### Calculated values: gap between filled and empty levels and maximum atomic spin moment of point defects in crystals that contain tin

Calculations with HSE03, performed in VASP 6.6.1, provide the gap between filled and empty levels and maximum atomic spin moment of the 9 point defects in crystals that contain tin shown below. Structural relaxation preceded the calculations and was carried out with PBEsol.

\begin{tabular}{lrrrr}
\hline
crystal & crystal structure & defect & gap between filled and empty levels (eV) & max. spin moment of an atom (μB) \\
\hline
CdSnO3 & R32 & 16.7\% N & 0.73 & 0.54 \\
ZrHf2SnO8 & Pmmm & Hf vacancy (site 2 of 2), cell of 23 atoms & 0.55 & 0.67 \\
SiGe2Sn3N8 & C2/m & Ga-doped, cell of 28 atoms & 0.00 & 0.14 \\
SnSiO4 & P-42\_1m & Nb-doped, cell of 24 atoms & 1.88 & 0.78 \\
Ba2TiSnO6 & Fm-3m & Cu interstitial, cell of 31 atoms & 0.00 & 0.46 \\
ZnSnSe2 & Pm & Sb-doped, cell of 32 atoms & 0.14 & 0.27 \\
CsRbSnI6 & F-43m & Al-doped, cell of 36 atoms & 0.00 & 0.08 \\
Sc2ZnSnO6 & R3 & 16.7\% N & 1.89 & 0.56 \\
SiSn3O8 & Cmmm & Sn vacancy (site 1 of 2), cell of 23 atoms & 0.19 & 0.70 \\
\hline
\end{tabular}

- Across the table, the maximum atomic spin moment is usually larger where the gap between filled and empty levels is larger.
- Against this tendency, the maximum atomic spin moment of CdSnO3 with 16.7% N is smaller than that of the Sn vacancy in SiSn3O8, 0.54 μB as opposed to 0.70 μB, even though CdSnO3 with 16.7% N has the larger gap between filled and empty levels of the two (0.73 eV as opposed to 0.19 eV).
- Among these crystals, Nb-doped SnSiO4 shows the largest maximum atomic spin moment (0.78 μB), while Al-doped CsRbSnI6 shows the smallest (0.08 μB).